Crystals of two elements: density of states near the Fermi level, Fermi velocity and volume per atom

Listed in this table are 14 crystals of two elements, together with their density of states near the Fermi level, Fermi velocity and volume per atom. All values were calculated with r2SCAN using VASP.

| crystal | structure | DOS within 0.2 eV of the Fermi level (states/eV per atom) | mean Fermi velocity (×10⁵ m/s) | volume per atom (Å³) |
|---|---|---|---|---|
| HfH2 | fluorite | 0.385 | 2.94 | 8.6 |
| PdSi | rock salt | 0.507 | 9.97 | 15.9 |
| Li2Sn | antifluorite | 0.630 | 6.76 | 23.1 |
| CuSn | R-3m | 0.346 | 12.56 | 18.6 |
| PdS | wurtzite | 0.849 | 4.37 | 19.1 |
| InSb | C2/m | 0.496 | 12.00 | 27.1 |
| CrB | Cmcm | 0.614 | 3.58 | 8.2 |
| Cr3Re | P4/mmm | 0.991 | 3.78 | 12.2 |
| ZrCo3 | Cu3Au type | 0.994 | 2.68 | 12.9 |
| LiHg | CsCl type | 0.291 | 12.51 | 17.8 |
| TaGe | rock salt | 0.573 | 6.24 | 18.0 |
| TaCu | WC type | 0.582 | 5.11 | 15.3 |
| HfIr3 | Cu3Au type | 0.644 | 5.09 | 15.3 |
| TaPd | P4/nmm | 0.501 | 4.79 | 16.4 |

The Fermi velocity generally increases with the volume per atom. Where the volume per atom is larger, the Fermi velocity is for the most part higher too. Compare PdS and PdSi: the volume per atom is larger for PdS (19.1 Å³ against 15.9 Å³), whereas the Fermi velocity of PdS is lower (4.37 ×10⁵ m/s against 9.97 ×10⁵ m/s). This does not follow the tendency.